We calculated band gaps for 9 crystals of space group R3 with PBE, using GPAW, and put the results in the table below. The structures themselves were relaxed beforehand with PBEsol. Just to be clear, the mean atomic mass comes from the formula, not from the calculations.

| crystal | mean atomic mass (u) | band gap (eV) |
|---|---|---|
| Al3InO6 | 29.2 | 3.78 |
| LiMnBe3Au3 | 85.0 | 0.00 |
| Ga5InAs6 | 76.1 | 0.29 |
| Ir4Si3Ge | 115.7 | 0.00 |
| Ga5InP6 | 54.1 | 1.31 |
| Co4SiGe3 | 60.2 | 0.00 |
| LiNbO3 | 29.6 | 2.48 |
| FePt3Si4 | 94.2 | 0.00 |
| Y2ScInO6 | 43.4 | 3.95 |

If you split off the 3 crystals that contain oxygen, their average band gap is 3.40 eV, compared with 0.27 eV for the others. Crystals with a higher mean atomic mass mostly have a smaller band gap. Ga5InAs6 and Co4SiGe3 don't follow the trend. The mean atomic mass of Ga5InAs6 is 76.1 u, that of Co4SiGe3 60.2 u, yet Ga5InAs6 has the larger band gap: 0.29 eV against 0.00 eV. Keep in mind that PBE tends to give band gaps that are smaller than the measured values.